Single layers: electron affinity and band gap

For 7 single layers, I computed the electron affinity and band gap with VASP at the PBE level, and the results are collected in the following table.

```
crystal,electron affinity (eV),band gap (eV)
MgSnI6,5.36,1.05
Ti2PtSe3S3,5.23,0.15
S3Br,5.07,0.22
MgSbSe3,4.89,1.12
La2Se2O,4.39,0.31
GaCl3,4.10,3.89
GeAs,3.82,1.40
```

A larger electron affinity usually goes with a smaller band gap in this table. Compared with S3Br, MgSnI6 has a larger electron affinity, 5.36 eV against 5.07 eV. Its band gap, however, is larger: 1.05 eV for MgSnI6 and 0.22 eV for S3Br.